Calculated minimum direct gap and effective hole mass for crystals of space group Imm2

Recorded below are the minimum direct gap and effective hole mass of 14 crystals of space group Imm2. Every value was calculated with PBE using CP2K. Structural relaxation preceded these calculations and was done with PBEsol.

| crystal | minimum direct gap (eV) | hole mass (mₑ) |
|---|---|---|
| SrSc2HfO6 | 3.916 | 1.20 |
| Ga5As2P3 | 1.146 | 0.16 |
| BaSc2TiO6 | 2.995 | 1.71 |
| AlIn2SbP2 | 0.349 | 0.11 |
| LuScInN3 | 1.534 | 0.63 |
| Ta2Sn2Pb4O13 | 1.900 | 1.21 |
| Al2In5As6P | 0.310 | 0.07 |
| Si2Ge3Sn | 0.643 | 0.10 |
| HfSiGeSnO8 | 1.853 | 1.60 |
| Nb2Sn2Pb4O13 | 1.909 | 1.11 |
| YScAlN3 | 1.086 | 0.39 |
| Al2Ga3Sb4As | 0.348 | 0.08 |
| Mg2Cd2SiGeO8 | 1.750 | 1.06 |
| ScAlInN3 | 2.078 | 0.52 |

Sorting the table by effective hole mass shows the minimum direct gap increasing for the most part. A departure from this is found for HfSiGeSnO8 and ScAlInN3. Although the effective hole mass of HfSiGeSnO8 is larger (1.60 mₑ versus 0.52 mₑ), its minimum direct gap is smaller (1.853 eV versus 2.078 eV). Calculations of this kind do not show whether all of these crystals can be made, and some of them exist only on paper.